The following bulk modulus, minimum optical phonon frequency and Young's modulus values were obtained from UPET 0.3.1 calculations with PET-OMat-S. The set comprised 11 crystals that contain silicon.

| crystal | bulk modulus (GPa) | min. optical phonon at Γ (cm⁻¹) | Young's modulus (GPa) |
|---|---|---|---|
| CeFeNiSi (Cmcm) | 119.64 | 76.0 | 93.8 |
| TlIr2Si2 (P-3m1) | 121.55 | -37.2 | 42.6 |
| ZnSiCS (R3m) | 124.51 | 137.1 | 212.4 |
| CoAuSi4 (R-3m) | 135.06 | 42.0 | 73.4 |
| ZrTiSi2 (Pmc2_1) | 140.25 | 144.6 | 216.9 |
| TiVSi2 (Cmmm) | 145.30 | 24.3 | 156.1 |
| TiNbSi3Ge (C2) | 146.70 | 149.7 | 256.9 |
| Co2Pt2SiGe (Pm) | 184.42 | 62.6 | 133.3 |
| NbMoSi4 (Cmmm) | 185.03 | 178.2 | 324.5 |
| Pt2Ir2SiGe (P3m1) | 186.78 | 85.2 | 161.8 |
| Pd3Pt3Si2 (Pmmm) | 198.06 | -98.3 | 187.6 |

Crystals with a higher minimum optical phonon frequency generally had a higher Young's modulus as well. Against the tendency, CeFeNiSi shows a higher minimum optical phonon frequency than Pd3Pt3Si2 (76.0 cm⁻¹ vs. -98.3 cm⁻¹), while its Young's modulus is lower (93.8 GPa vs. 187.6 GPa). The upper end of the minimum optical phonon frequency range was 178.2 cm⁻¹, for NbMoSi4. The lower end was -98.3 cm⁻¹, for Pd3Pt3Si2.

For the phonon data in the table, a negative sign marked an imaginary frequency. A structure with such a mode was not stable in this form.